Summary of density of states near the Fermi level and maximum shift of a host atom for point defects in crystals that contain carbon

Below are 12 point defects in crystals that contain carbon. Their density of states near the Fermi level and maximum shift of a host atom were calculated using PBEsol as implemented in Quantum ESPRESSO.

| crystal | crystal structure | defect | DOS within 0.4 eV of the Fermi level (states/eV per atom) | max. shift of a host atom (Å) |
|---|---|---|---|---|
| TaC | P6_3mc | C interstitial, cell of 33 atoms | 0.344 | 1.674 |
| ZrC | rock salt | Zr interstitial, cell of 55 atoms | 0.209 | 0.396 |
| TaSi4C5 | P3m1 | Si vacancy (site 1 of 4), cell of 39 atoms | 0.247 | 0.275 |
| Ti5Si3C | P6_3/mcm | Si-on-C antisite, cell of 36 atoms | 0.558 | 0.222 |
| Ti5C2N3 | C2/m | C vacancy, cell of 29 atoms | 0.337 | 0.109 |
| GaMo2C | P6_3/mmc | Mo vacancy, cell of 31 atoms | 0.535 | 0.102 |
| HfTiCN | R3m | Hf vacancy, cell of 27 atoms | 0.196 | 0.100 |
| TiNbCN | P4/mmm | Nb vacancy, cell of 31 atoms | 0.374 | 0.079 |
| Ti2InC | P6_3/mmc | C vacancy, cell of 31 atoms | 0.471 | 0.076 |
| Zr6CN5 | P2/m | N vacancy (site 3 of 3), cell of 23 atoms | 0.306 | 0.057 |
| Zr2InC | P6_3/mmc | Zr-on-In antisite, cell of 32 atoms | 0.462 | 0.043 |
| Nb3CN2 | P-6m2 | C vacancy, cell of 23 atoms | 0.336 | 0.029 |

Of these crystals, the Si-on-C antisite in Ti5Si3C has the highest density of states near the Fermi level, at 0.558 states/eV per atom, whilst the Hf vacancy in HfTiCN has the lowest density of states near the Fermi level, at 0.196 states/eV per atom. We see no obvious link between density of states near the Fermi level and maximum shift of a host atom in this set.